This table collects our r2SCAN+D3(BJ) results for the electron affinity and minimum direct gap of 7 films with (001) faces. We run all calculations in VASP 6.6.1. These calculations start from structures that we relax beforehand with r2SCAN.

| crystal | crystal structure | film | electron affinity (eV) | minimum direct gap (eV) |
|---|---|---|---|---|
| CaSO4(001) | Cmcm | 10.5 Å | 1.1 | 6.9 |
| MgF2(001) | rutile | 7.5 Å | 1.3 | 6.9 |
| PbF2(001) | P4_12_12 | 12.1 Å | 2.1 | 4.8 |
| Sb2O3(001) | Pccn | 10.8 Å | 3.3 | 2.3 |
| CdO(001) | rock salt | 18.8 Å | 4.8 | 1.5 |
| SiGeO4(001) | P-42_1m | 16.7 Å | 5.0 | 1.6 |
| GeO2(001) | P4_12_12 | 10.8 Å | 5.6 | 2.8 |

In most cases, a larger electron affinity goes with a smaller minimum direct gap. GeO2(001) and CdO(001) go against this tendency. The electron affinity of GeO2(001) is larger (5.6 eV against 4.8 eV), yet its minimum direct gap is larger (2.8 eV against 1.5 eV).